Below are net spin moment per atom and mean nearest-neighbour distance for 13 films with (110) faces that contain iron. Every value is a calculated result. The calculations used PBE and were run in GPAW.

```json
[
  {"crystal": "Fe2NiCu(110)", "crystal structure": "P4/mmm", "film": "7.1 Å", "net moment per atom (μB)": 1.6, "mean nearest-neighbour distance (Å)": 2.465},
  {"crystal": "MnFe2Co(110)", "crystal structure": "P4mm", "film": "4.0 Å", "net moment per atom (μB)": 2.8, "mean nearest-neighbour distance (Å)": 2.400},
  {"crystal": "AlFeCo2(110)", "crystal structure": "P4/mmm", "film": "6.1 Å", "net moment per atom (μB)": 1.3, "mean nearest-neighbour distance (Å)": 2.428},
  {"crystal": "Fe3Co2(110)", "crystal structure": "–", "film": "10 Å, Co at the surface", "net moment per atom (μB)": 2.2, "mean nearest-neighbour distance (Å)": 2.421},
  {"crystal": "Fe2RuOs(110)", "crystal structure": "–", "film": "8 Å, Os at the surface", "net moment per atom (μB)": 1.2, "mean nearest-neighbour distance (Å)": 2.556},
  {"crystal": "Fe(110)", "crystal structure": "bcc", "film": "16.0 Å", "net moment per atom (μB)": 2.3, "mean nearest-neighbour distance (Å)": 2.456},
  {"crystal": "Fe3Co(110)", "crystal structure": "Fm-3m", "film": "8.0 Å", "net moment per atom (μB)": 2.4, "mean nearest-neighbour distance (Å)": 2.433},
  {"crystal": "Fe3Ni5Cu2(110)", "crystal structure": "–", "film": "9 Å, Cu at the surface", "net moment per atom (μB)": 1.2, "mean nearest-neighbour distance (Å)": 2.479},
  {"crystal": "TiFe2Mo(110)", "crystal structure": "P4/mmm", "film": "8.3 Å", "net moment per atom (μB)": 0.4, "mean nearest-neighbour distance (Å)": 2.505},
  {"crystal": "Fe2Ru5(110)", "crystal structure": "–", "film": "9 Å, Fe at the surface", "net moment per atom (μB)": 0.9, "mean nearest-neighbour distance (Å)": 2.556},
  {"crystal": "AlFe3(110)", "crystal structure": "Fm-3m", "film": "6.1 Å", "net moment per atom (μB)": 1.7, "mean nearest-neighbour distance (Å)": 2.464},
  {"crystal": "FeCo(110)", "crystal structure": "CsCl type", "film": "10.0 Å", "net moment per atom (μB)": 2.2, "mean nearest-neighbour distance (Å)": 2.432},
  {"crystal": "Nb3Fe2(110)", "crystal structure": "–", "film": "12 Å, Fe at the surface", "net moment per atom (μB)": 0.9, "mean nearest-neighbour distance (Å)": 2.594}
]
```

As a rule, the net spin moment per atom is smaller in crystals whose mean nearest-neighbour distance is larger. The tendency does not hold for every pair. For Fe(110), the mean nearest-neighbour distance is larger than for AlFeCo2(110) (2.456 Å and 2.428 Å), but the net spin moment per atom is larger (2.3 μB and 1.3 μB). A further exception concerns Fe3Co(110) and Fe3Co2(110). Of the two, Fe3Co(110) has the larger mean nearest-neighbour distance: 2.433 Å compared with 2.421 Å. Yet the net spin moment per atom of Fe3Co(110) is larger than that of Fe3Co2(110): 2.4 μB compared with 2.2 μB. Compare AlFeCo2(110) with Fe3Co(110). Their mean nearest-neighbour distance values, 2.428 Å and 2.433 Å, are nearly the same. Their net spin moment per atom values, 1.3 μB and 2.4 μB, are clearly different. The net spin moment per atom ranges from 0.4 μB for TiFe2Mo(110) to 2.8 μB for MnFe2Co(110). The mean net spin moment per atom is 2.2 μB for the 5 crystals that contain cobalt and 1.3 μB for all others.